### Table of minimum optical phonon frequency, volume per atom, formation energy and elastic constant C33 for crystals of space group P4mm

For each of 15 crystals of space group P4mm, the following table gives the minimum optical phonon frequency, volume per atom, formation energy and elastic constant C33 as calculated with MACE-MPA-0 in MACE 0.3.16.

```
crystal	min. optical phonon at Γ (cm⁻¹)	volume per atom (Å³)	formation energy (eV/atom)	C33 (GPa)
Al2NiCu	134.96	12.97	-0.3075	256
YB5C	133.82	9.63	-0.3390	313
CuBiO2	110.85	15.43	-0.8790	33
FeNi9PdPt	89.29	11.85	-0.0358	279
Hf3MoC2N2	88.89	11.73	-1.0896	484
Zn3FeNi3Ge	87.67	12.65	-0.0959	152
CaIn2Si2	73.12	28.38	0.1008	38
Mn2AlGaIn2	72.38	18.04	0.0163	134
Na2Mn2BiAs	68.89	23.31	-0.1522	36
CoCuPtMo9	65.22	14.91	0.0925	255
Cu4AsP	48.28	13.83	0.0170	188
Fe2NiPt	42.27	12.91	-0.1179	324
Ta4CBr	38.81	17.00	-0.0933	190
LaYCu2Sb4	16.93	24.17	-0.6806	97
GdB5C	14.15	9.53	-0.3747	447
```

The lowest elastic constant C33 is found for CuBiO2 (33 GPa), the highest elastic constant C33 for Hf3MoC2N2 (484 GPa). There is a general tendency for the elastic constant C33 to be lower where the volume per atom is larger. This does not hold for CoCuPtMo9 compared with Zn3FeNi3Ge. With a larger volume per atom, 14.91 Å³ versus 12.65 Å³, CoCuPtMo9 nonetheless has a higher elastic constant C33, 255 GPa versus 152 GPa.